For 10 point defects in crystals that contain indium, change in volume per atom, substitution energy and density of states near the Fermi level were calculated with r2SCAN+SOC using the unnamed plane-wave code. The results are tabulated below.

```
crystal	crystal structure	defect	change in volume (%)	substitution energy (eV)	DOS within 0.4 eV of the Fermi level (states/eV per atom)
In2Pt	antifluorite	Mg-doped, cell of 24 atoms	-0.5	-0.302	0.40
InNi3Sn2	P6/mmm	Pb-doped, cell of 36 atoms	0.5	0.829	0.43
InRh	CsCl type	Cd-doped, cell of 32 atoms	-0.1	0.206	0.45
InNi	CsCl type	Al-doped, cell of 32 atoms	-1.2	-0.770	0.46
In2Ni3Se2	R-3m	Te-doped, cell of 28 atoms	1.5	0.881	0.48
InMo6As	Pm-3	Hg-doped, cell of 32 atoms	-0.1	0.611	0.50
Ti2InN	P6_3/mmc	Sn-doped, cell of 32 atoms	-0.1	0.128	0.52
Zr6In2Co	P-62m	Hf-doped, cell of 27 atoms	-0.2	0.174	1.06
Ti3In	P6_3/mmc	Pb-doped, cell of 24 atoms	0.3	0.200	1.08
Sc9ZrIn2	P4/mmm	Y-doped, cell of 24 atoms	1.3	0.322	1.30
```

The largest change in volume per atom is found for Te-doped In2Ni3Se2 and the smallest change in volume per atom for Al-doped InNi, at 1.5 % and -1.2 %. Crystals with a higher substitution energy mostly have a larger change in volume per atom. Hg-doped InMo6As departs from this. Its substitution energy is higher than that of Pb-doped Ti3In (0.611 eV against 0.200 eV), yet its change in volume per atom is smaller (-0.1 % against 0.3 %).

Energies are given for neutral defects, referenced to the pure elements as the source and sink of atoms.